Tungsten interstitials in crystals that contain tellurium: maximum shift of a host atom and defect formation energy

We calculated the maximum shift of a host atom and defect formation energy of 7 tungsten interstitials in crystals that contain tellurium. The method was rev-vdW-DF2, and the program was VASP 6.6.1.

```
crystal,crystal structure,defect,max. shift of a host atom (Å),defect formation energy (eV)
WMo3Te6Se2,P3m1,"W interstitial, cell of 37 atoms",1.1,3.9
WMoTe4,P-3m1,"W interstitial, cell of 37 atoms",1.4,3.0
WMoTe2Se2,P-6m2,"W interstitial, cell of 25 atoms",1.2,4.3
NbWTe4,P-6m2,"W interstitial, cell of 25 atoms",1.6,2.4
WTe2,P6_3/mmc,"W interstitial, cell of 25 atoms",1.5,3.5
W2Te3Se,P3m1,"W interstitial, cell of 25 atoms",1.4,4.1
WMoTe3S,P3m1,"W interstitial, cell of 25 atoms",1.0,4.3
```

The maximum shift of a host atom generally decreases with increasing defect formation energy. This holds for most, though not necessarily all, of the crystals. An example against the trend is the W interstitial in WMoTe2Se2. Its defect formation energy of 4.3 eV exceeds the 3.9 eV of the W interstitial in WMo3Te6Se2. Its maximum shift of a host atom of 1.2 Å is nonetheless larger than that of the W interstitial in WMo3Te6Se2, which is 1.1 Å. Averaged over the 3 crystals that contain selenium, the defect formation energy is 4.1 eV. Averaged over the rest, it is 3.3 eV.

Each defect is neutral. The energies are computed with the pure elements as the source and sink of exchanged atoms.